Crystals of four elements: density and volume per atom

For 9 crystals of four elements, we calculated the density and volume per atom with PET-OMAD-S in UPET 0.3.1, and the results are gathered in the table below. We should keep in mind that the mean atomic mass comes from the formula alone, not from the calculations.

<table>
<tr><th>crystal</th><th>structure</th><th>density (g/cm³)</th><th>volume per atom (Å³)</th><th>mean atomic mass (u)</th></tr>
<tr><td>NbWCN</td><td>Pmma</td><td>12.13</td><td>10.361</td><td>75.7</td></tr>
<tr><td>Zr2HfNbN4</td><td>P-6m2</td><td>9.38</td><td>11.284</td><td>63.7</td></tr>
<tr><td>VMn4Cr2W</td><td>R-3m</td><td>10.06</td><td>11.528</td><td>69.8</td></tr>
<tr><td>InAg2IN2</td><td>I-4m2</td><td>7.85</td><td>17.118</td><td>80.9</td></tr>
<tr><td>Mg3BeSeS3</td><td>R3m</td><td>2.52</td><td>21.171</td><td>32.1</td></tr>
<tr><td>Be2Pb2As3P</td><td>R3m</td><td>6.38</td><td>22.383</td><td>86.0</td></tr>
<tr><td>Ga2In4AsP5</td><td>Pm</td><td>4.78</td><td>23.977</td><td>69.0</td></tr>
<tr><td>Ga4Sb2AsP</td><td>R3m</td><td>5.25</td><td>24.824</td><td>78.5</td></tr>
<tr><td>ZnCd3Se2S2</td><td>Pmm2</td><td>5.22</td><td>24.856</td><td>78.1</td></tr>
</table>

There is a general tendency for the density to be lower in crystals whose volume per atom is larger. Not every pair follows this. Although Ga4Sb2AsP has a larger volume per atom than Mg3BeSeS3 (24.824 Å³ against 21.171 Å³), its density is higher (5.25 g/cm³ against 2.52 g/cm³). Why is Ga4Sb2AsP denser than Mg3BeSeS3 when its volume per atom is larger? Density is the mean atomic mass over the volume per atom, and the mean atomic mass of Ga4Sb2AsP is 78.5 u, against 32.1 u for Mg3BeSeS3. The heavier atoms fully account for the higher density.